**The minimum direct gaps of crystals that contain fluorine from calculation**

For 8 crystals that contain fluorine I computed the minimum direct gaps with r2SCAN. The calculations were carried out in VASP 6.6.1, and the table summarizes the results. The structures used here had been relaxed with PBEsol in advance. Unlike the other columns, the mean atomic mass is not a result of the calculations but is fixed by the formula.

<table>
<tr><th>crystal</th><th>structure</th><th>mean atomic mass (u)</th><th>minimum direct gap (eV)</th></tr>
<tr><td>BeF2</td><td>P3_121</td><td>16</td><td>9.406</td></tr>
<tr><td>K2NaAlF6</td><td>Fm-3m</td><td>24</td><td>8.113</td></tr>
<tr><td>RbMgF3</td><td>P6_3/mmc</td><td>33</td><td>7.958</td></tr>
<tr><td>BaCa2F6</td><td>P-3m1</td><td>37</td><td>7.301</td></tr>
<tr><td>ZnF2</td><td>rutile</td><td>34</td><td>4.228</td></tr>
<tr><td>K2NiF6</td><td>Fm-3m</td><td>28</td><td>2.371</td></tr>
<tr><td>SrZnNF</td><td>P4/nmm</td><td>47</td><td>1.850</td></tr>
<tr><td>MnPbAsF</td><td>P4/nmm</td><td>89</td><td>0.670</td></tr>
</table>

As a rule, though not without exception, a crystal with a larger minimum direct gap has a lower mean atomic mass here. I find a departure from this tendency in BaCa2F6 and K2NiF6. The minimum direct gap is 7.301 eV for BaCa2F6 and 2.371 eV for K2NiF6, so it is larger for BaCa2F6, yet the mean atomic mass of BaCa2F6, 37 u, is higher than the 28 u of K2NiF6. The minimum direct gap ranges from 0.670 eV for MnPbAsF to 9.406 eV for BeF2.